The table lists the maximum atomic spin moment, lattice parameter a and magnetocrystalline anisotropy per volume of 6 crystals of space group P6_3/mmc, calculated with LDA in the unnamed code.

```
crystal  max. spin moment of an atom (μB)  a (Å)  magnetic anisotropy per volume, positive for an easy axis (MJ/m³)
MnNiSi                              1.769   3.86                                                              0.419
MnNiGe                              2.261   3.96                                                              0.306
MnGaNi                              2.544   4.01                                                             -0.328
MnNiSn                              2.762   4.24                                                              0.842
Mn3Ga                               0.758   4.99                                                             -2.169
Mn3Sn                               1.320   5.32                                                             -1.640
```

In this table, maximum atomic spin moment and magnetocrystalline anisotropy per volume tend to rise together. The tendency does not hold for MnGaNi and MnNiSi. With 2.544 μB against 1.769 μB, MnGaNi leads in maximum atomic spin moment, while its magnetocrystalline anisotropy per volume of -0.328 MJ/m³ is lower than the 0.419 MJ/m³ of MnNiSi. Of all entries, MnNiSn has the highest magnetocrystalline anisotropy per volume, 0.842 MJ/m³, and Mn3Ga the lowest, -2.169 MJ/m³.